This data set lists the maximum gap near the Fermi level and defect formation energy of 13 oxygen interstitials in crystals that contain germanium, all calculated with PBE in GPAW.

```
crystal	crystal structure	defect	max. gap near the Fermi level (eV)	defect formation energy (eV)
ZrHfGe2O8	I-4	O interstitial, cell of 25 atoms	3.93	2.3
Mg2SiGeO6	R3	O interstitial, cell of 41 atoms	3.82	2.9
SiGeO4	Cmmm	O interstitial, cell of 25 atoms	2.66	4.0
Si2GeSnO8	C2	O interstitial, cell of 25 atoms	2.52	1.7
GeO2	P4_12_12	O interstitial, cell of 25 atoms	2.21	4.1
Ge2N2O	Cmc2_1	O interstitial, cell of 31 atoms	2.04	1.0
SiGe3O8	Cmmm	O interstitial, cell of 25 atoms	1.83	3.8
Ge3N4	P31c	O interstitial, cell of 29 atoms	1.42	1.1
SiGe5N8	R-3m	O interstitial, cell of 29 atoms	1.26	2.4
GeSnO4	Cmmm	O interstitial, cell of 25 atoms	0.99	2.1
Si5Ge3	R3m	O interstitial, cell of 33 atoms	0.55	-1.7
GeTe	R3m	O interstitial, cell of 33 atoms	0.44	-0.5
SiGe	Pm	O interstitial, cell of 33 atoms	0.34	-1.9
```

The maximum gap near the Fermi level ranges from 0.34 eV for the O interstitial in SiGe up to 3.93 eV for the O interstitial in ZrHfGe2O8. In general, the defect formation energy follows the maximum gap near the Fermi level: where the maximum gap near the Fermi level is larger, the defect formation energy is usually higher too. One departure from this trend is the O interstitial in ZrHfGe2O8: its maximum gap near the Fermi level of 3.93 eV is larger than that of the O interstitial in GeO2 (2.21 eV), yet its defect formation energy, 2.3 eV, is lower than the 4.1 eV of the O interstitial in GeO2. For the 8 crystals that contain oxygen, the mean maximum gap near the Fermi level comes to 2.50 eV, against 0.80 eV for the other entries.

The energies listed for the defects assume that the defects are neutral and that atoms are exchanged with the pure elements.